For 20 crystals of space group P6_3/mmc I give here the density and volume per atom. The values come from my own calculations with PBE, run in VASP. Of the quantities listed, only the mean atomic mass is not a calculated value, because it is given by the formula.

| crystal | density (g/cm³) | volume per atom (Å³) | mean atomic mass (u) |
|---|---|---|---|
| Os3N | 18.1 | 13.4 | 146.17 |
| Rh2Ir | 15.5 | 14.2 | 132.68 |
| FePt | 12.3 | 16.9 | 125.46 |
| ScHf2O2 | 10.4 | 13.8 | 86.79 |
| BeTlMo | 9.8 | 17.5 | 103.11 |
| Fe2Co3 | 8.9 | 10.8 | 57.70 |
| InSb3 | 7.0 | 28.5 | 120.03 |
| RbGeBi | 6.3 | 32.1 | 122.36 |
| Ti2SnS | 5.7 | 17.9 | 61.63 |
| GeSe2 | 5.7 | 22.5 | 76.86 |
| KAg3 | 5.3 | 28.5 | 90.68 |
| KGe3Pb | 5.1 | 30.2 | 92.84 |
| Sc4BSb3 | 5.0 | 22.9 | 69.49 |
| SrAlO | 3.7 | 19.4 | 43.53 |
| GaS3 | 3.7 | 18.8 | 41.48 |
| CaSe | 3.1 | 32.4 | 59.52 |
| SiN | 2.5 | 13.9 | 21.05 |
| LiO | 2.3 | 8.3 | 11.47 |
| Be2S | 2.0 | 13.8 | 16.69 |
| KH | 1.2 | 27.3 | 20.05 |

A higher mean atomic mass mostly goes with a higher density in this table. KGe3Pb has a higher mean atomic mass than Fe2Co3 (92.84 u against 57.70 u), yet its density is lower: 5.1 g/cm³ against 8.9 g/cm³.

Although the atoms of KGe3Pb are heavier than those of Fe2Co3, each occupies 30.2 Å³ against 10.8 Å³. That is why KGe3Pb is the less dense crystal. The highest density in the table belongs to Os3N (18.1 g/cm³), the lowest to KH (1.2 g/cm³).